Listed below are 7 crystals of space group Imm2 that contain germanium together with their maximum zone-centre phonon frequency without LO shift, minimum direct gap and minimum optical phonon frequency, as calculated with PBEsol using VASP 6.6.1. The mean atomic mass in the table is not a calculated result but follows directly from the chemical formula.

| crystal | max. phonon at Γ, no LO shift (cm⁻¹) | mean atomic mass (u) | minimum direct gap (eV) | min. optical phonon at Γ (cm⁻¹) |
|---|---|---|---|---|
| Si2GeSnO8 | 881.58 | 31.29 | 2.573 | 114 |
| Ge2N2O | 873.73 | 37.85 | 3.066 | 178 |
| Si9Ge | 502.24 | 32.54 | 0.644 | 99 |
| Si5Ge | 499.38 | 35.51 | 0.916 | 112 |
| Si3Ge | 488.30 | 39.22 | 0.519 | 77 |
| Si2Ge | 479.11 | 42.93 | 0.932 | 97 |
| SiGe2 | 401.95 | 57.78 | 0.973 | 83 |

With 881.58 cm⁻¹, the maximum zone-centre phonon frequency without LO shift of Si2GeSnO8 is the highest in the table. That of SiGe2, 401.95 cm⁻¹, is the lowest. The table shows a tendency for the maximum zone-centre phonon frequency without LO shift to be lower in crystals whose mean atomic mass is higher. The trend does not hold for Ge2N2O and Si9Ge. Although the mean atomic mass of Ge2N2O is higher, at 37.85 u compared with 32.54 u, its maximum zone-centre phonon frequency without LO shift is higher: 873.73 cm⁻¹ against 502.24 cm⁻¹.